Below are defect formation energy and gap between filled and empty levels of 16 point defects in crystals that contain oxygen. All values come from PBE calculations in VASP.

```
crystal     crystal structure                                                                      defect  defect formation energy (eV)  gap between filled and empty levels (eV)
Li2TaNbO6                  R3                                   O vacancy (site 1 of 2), cell of 39 atoms                         6.157                                       0.4
Li2HfWO6                   R3                                                Hf vacancy, cell of 39 atoms                        15.800                                       0.0
Mg3Zn2CdO6               P3m1                           Cd-on-Zn antisite (site 1 of 2), cell of 36 atoms                         1.022                                       0.9
Zr2HfTiO8               P-42m                                            O interstitial, cell of 25 atoms                         2.051                                       3.1
CaCrO4               I4_1/amd                                         Cr-on-Ca antisite, cell of 36 atoms                         4.727                                       0.4
AuAsO4                   C2/c                                                Au vacancy, cell of 35 atoms                         4.907                                       0.0
ZnSiO3                    R-3                                         Zn-on-Si antisite, cell of 40 atoms                         7.197                                       0.3
MgAlGaO4                  R3m                                                Ga vacancy, cell of 27 atoms                         8.056                                       0.0
Zn5CdO6                  P3m1                                   O vacancy (site 6 of 6), cell of 35 atoms                         3.770                                       0.3
LaYAlGaO6                  R3                                                 Y vacancy, cell of 39 atoms                        11.809                                       0.0
AlGa3O6                    R3                                                Al vacancy, cell of 39 atoms                        11.758                                       0.0
LiTaNbAgO6                 C2                                           Nb interstitial, cell of 31 atoms                         1.870                                       0.2
AlInO3                    R3c                                                Al vacancy, cell of 39 atoms                        11.699                                       0.0
TaCrO4                   Cmmm  Cr-on-Ta antisite, −3% biaxial strain in the (001) plane, cell of 24 atoms                         2.827                                       0.0
NaLiTaNbO6                 R3                                            O interstitial, cell of 41 atoms                         1.414                                       2.9
Sr2ZrHfO6              P4/mbm                                                Hf vacancy, cell of 39 atoms                        16.711                                       0.0
```

The highest defect formation energy is found for the Hf vacancy in Sr2ZrHfO6 and the lowest defect formation energy for the Cd-on-Zn antisite in Mg3Zn2CdO6, at 16.711 eV and 1.022 eV. Crystals with a larger gap between filled and empty levels mostly have a lower defect formation energy. The Zn-on-Si antisite in ZnSiO3 departs from this. Its gap between filled and empty levels is larger than that of the Cr-on-Ta antisite in TaCrO4 (0.3 eV against 0.0 eV), yet its defect formation energy is higher (7.197 eV against 2.827 eV). The O vacancy in Li2TaNbO6 is a further exception: its gap between filled and empty levels is larger than that of the Nb interstitial in LiTaNbAgO6 (0.4 eV against 0.2 eV), yet its defect formation energy is higher (6.157 eV against 1.870 eV). The 3 crystals that contain hafnium have a mean defect formation energy of 11.521 eV, the others one of 5.939 eV.

Defect energies are for neutral defects, with atoms exchanged with the pure elements.